This table holds distance to the site's neighbours and change in volume per atom for 11 point defects in crystals that contain carbon. The calculations used GFN1-xTB as implemented in tblite.

```
crystal   crystal structure                                          defect  mean distance to neighbours (Å)  change in volume (%)
SiC                   I-4m2  12.5% B, +1% biaxial strain in the (001) plane                           1.7915                -3.197
GeC7                  P-43m                      Sn-doped, cell of 64 atoms                           1.9160                 0.596
Si4SnC5               I-4m2                      Bi-doped, cell of 50 atoms                           2.1626                 0.833
SiGe3C4                  Cm                                        16.7% Sb                           2.2452                 1.592
HfTi3CN3                R3m                      Bi-doped, cell of 32 atoms                           2.3341                 1.814
TiC               rock salt                      Cl-doped, cell of 54 atoms                           2.3256                 1.827
Ti5C2N3                C2/m                                         16.7% B                           2.1537                 1.831
Ti4WC5                 R-3m                                            5% S                           2.2738                 2.323
Si6GeC5                  Cm                                        16.7% Ga                           2.1035                 2.351
Si6SnC                  R3m                      Sb-doped, cell of 32 atoms                           2.7201                 4.142
Ti2CN                  R-3m                                          25% Se                           2.3529                10.684
```

A larger distance to the site's neighbours tends to go with a larger change in volume per atom. Not all crystals follow this. Bi-doped HfTi3CN3 has a larger distance to the site's neighbours than Si6GeC5 with 16.7% Ga, 2.3341 Å against 2.1035 Å. Its change in volume per atom, 1.814 %, is still smaller than the 2.351 % of Si6GeC5 with 16.7% Ga. The distance to the site's neighbours of Cl-doped TiC is 2.3256 Å, close to the 2.3529 Å of Ti2CN with 25% Se. Yet the change in volume per atom is 1.827 % for Cl-doped TiC and 10.684 % for Ti2CN with 25% Se. Sb-doped Si6SnC has the largest distance to the site's neighbours, at 2.7201 Å. SiC with 12.5% B has the smallest distance to the site's neighbours, at 1.7915 Å.